Here the calculated ionisation energy, band gap, mean nearest-neighbour distance and electron affinity are shown for 7 films with (11-20) faces. The values come from r2SCAN calculations carried out in the unnamed code.

| crystal | crystal structure | film | ionisation energy (eV) | band gap (eV) | mean nearest-neighbour distance (Å) | electron affinity (eV) |
|---|---|---|---|---|---|---|
| AmRbO2F2(11-20) | R-3m | 8.5 Å | 3.91 | 0.7 | 2.167 | 3.239 |
| In4AsP3(11-20) | R3m | 4.2 Å | 5.54 | 2.0 | 2.504 | 3.505 |
| Mg2ZnCdO4(11-20) | P3m1 | 5.0 Å | 5.70 | 2.1 | 1.934 | 3.585 |
| AlInSbAs(11-20) | P3m1 | 4.3 Å | 5.56 | 1.9 | 2.505 | 3.610 |
| Zn3HgS4(11-20) | P3m1 | 9.6 Å | 6.10 | 2.0 | 2.314 | 4.051 |
| Ga2In2AsN3(11-20) | R3m | 5.3 Å | 5.14 | 0.5 | 2.005 | 4.599 |
| Ga4InP5(11-20) | R3m | 5.9 Å | 5.61 | 0.8 | 2.354 | 4.854 |

Across most of the table, the crystals with a larger band gap are also the ones with a higher ionisation energy. Ga4InP5(11-20) and In4AsP3(11-20) are one counterexample. The band gap of In4AsP3(11-20) (2.0 eV) is larger than that of Ga4InP5(11-20) (0.8 eV), but the ionisation energy of In4AsP3(11-20) (5.54 eV) is lower than that of Ga4InP5(11-20) (5.61 eV).